This table gives calculated values, not measured ones: the outward shift of the neighbours, maximum shift of a host atom and gap between filled and empty levels of 18 tellurium vacancies in crystals that contain selenium, obtained with PBE+D3(BJ) in VASP.

| crystal | crystal structure | defect | mean outward shift of neighbours (Å) | max. shift of a host atom (Å) | gap between filled and empty levels (eV) |
|---|---|---|---|---|---|
| In2TeSe | R3m | Te vacancy, cell of 27 atoms | -0.43 | 0.51 | 0.5 |
| ScSb3Te4Se2 | Pm | Te vacancy (site 2 of 4), cell of 29 atoms | -0.15 | 0.38 | 0.5 |
| BiSbTeSe2 | R3m | Te vacancy, cell of 34 atoms | -0.14 | 0.38 | 0.4 |
| Bi2Te2Se | R-3m | Te vacancy, cell of 34 atoms | -0.18 | 0.22 | 0.4 |
| BiSb3Te3Se3 | R3m | Te vacancy (site 3 of 3), cell of 29 atoms | -0.15 | 0.17 | 0.2 |
| Mo2TeSe3 | Pmm2 | Te vacancy, cell of 23 atoms | -0.09 | 0.11 | 0.2 |
| In4Te2SeS | P3m1 | Te vacancy (site 2 of 2), cell of 31 atoms | -0.34 | 0.35 | 0.2 |
| BiSb3Te5Se | R3m | Te vacancy (site 1 of 5), cell of 29 atoms | -0.15 | 0.16 | 0.2 |
| WMoTeSe3 | P3m1 | Te vacancy, cell of 23 atoms | -0.08 | 0.10 | 0.2 |
| Mo4Te3SeS4 | Pm | Te vacancy (site 3 of 3), cell of 23 atoms | -0.06 | 0.07 | 0.2 |
| Mo2TeSe2S | P2_1/m | Te vacancy, cell of 23 atoms | -0.08 | 0.10 | 0.2 |
| Sb4Te5Se | C2/m | Te vacancy (site 1 of 3), cell of 29 atoms | -0.17 | 0.36 | 0.2 |
| Sb2Te2Se | Cm | Te vacancy (site 1 of 4), cell of 29 atoms | -0.18 | 0.47 | 0.2 |
| GaIn3Te2Se2 | P3m1 | Te vacancy (next to 3 Ga), cell of 31 atoms | -0.17 | 0.63 | 0.1 |
| InSb3Te3Se3 | P1 | Te vacancy (next to 2 In and 1 Sb), cell of 29 atoms | -0.32 | 1.42 | 0.1 |
| Mo2TeSeS2 | P3m1 | Te vacancy, cell of 23 atoms | -0.06 | 0.09 | 0.0 |
| Sb2TeSe2 | R-3m | Te vacancy, cell of 34 atoms | -0.19 | 0.31 | 0.0 |
| InSbTe2Se | R3m | Te vacancy (site 2 of 4), cell of 29 atoms | 0.22 | 0.24 | 0.0 |

A larger maximum shift of a host atom tends to go with a smaller outward shift of the neighbours in this table. The Te vacancy in BiSbTeSe2 departs from this tendency: its maximum shift of a host atom is larger than that of the Te vacancy in Bi2Te2Se (0.38 Å against 0.22 Å), yet its outward shift of the neighbours is larger (-0.14 Å against -0.18 Å).